Calculated band gaps for crystals that contain gallium

We ran mBJ calculations in VASP on 12 crystals that contain gallium, and the table shows the resulting band gaps. Structure relaxation was done separately with PBE before the calculations shown here. While the other values are calculated, the mean atomic mass is read off from the composition given by the formula.

```
crystal,structure,band gap (eV),mean atomic mass (u)
Sr2TaGaO6,I4/m,5.2,52.2
AlGaO3,Cm,5.0,28.9
ScGaO3,Cm,4.6,32.5
AlGa3O6,Cm,4.5,33.2
ScGa2BN4,Pm,3.4,31.4
Al2GaInS6,R3,2.4,43.1
Al2GaIn2P5,Cm,2.4,50.8
Ga3InP4,P-43m,2.1,56.0
AlGaInAs3,Cm,1.0,72.7
Ga5Sb2As2P,Cm,0.8,77.3
Ga4SbAs3,Amm2,0.4,78.2
GaInSb2,P-4m2,0.1,107.0
```

The band gap ranges from 0.1 eV for GaInSb2 up to 5.2 eV for Sr2TaGaO6. Crystals with a higher mean atomic mass mostly have a smaller band gap, although the trend is not strict.

Sr2TaGaO6 and ScGa2BN4 break the pattern: Sr2TaGaO6 has the higher mean atomic mass of the two (52.2 u versus 31.4 u), and still its band gap (5.2 eV) is larger than that of ScGa2BN4 (3.4 eV). If we separate out the 4 crystals that contain oxygen, their mean band gap is 4.8 eV, against 1.6 eV for the remainder of the table.